I computed electron affinity, surface energy and band gap for 10 films that contain calcium with PBE, using SIESTA. The results are in the table.

```
crystal	crystal structure	film	electron affinity (eV)	surface energy (J/m²)	band gap (eV)
CaCuP(11-20)	P6_3/mmc	4.0 Å	2.307	1.15	1.2
SrCaTi2O6(100)	I-42m	8.2 Å	3.401	1.02	2.4
CaLiAs(10-10)	P-62m	18.6 Å	1.321	1.01	1.1
CaSc2CO2(100)	I4/mmm	3.9 Å	0.828	0.93	1.0
CaH2(010)	Pnma	7.1 Å	1.140	0.66	3.2
CaGa2GeTe(11-20)	P6_3mc	4.2 Å	3.367	0.52	0.7
CaMg2Bi2(11-20)	P-3m1	4.7 Å	2.889	0.49	1.4
SrCa2BiP(110)	P4/mmm	9.2 Å	2.889	0.46	0.2
CaMgC4(010)	Cm	3.7 Å	3.358	0.36	3.2
SrCaPBr(110)	P4/mmm	6.1 Å	2.018	0.34	1.1
```

The 3 crystals that contain phosphorus have a mean band gap of 0.8 eV. The others average 1.9 eV. The band gap and the surface energy show no clear connection here.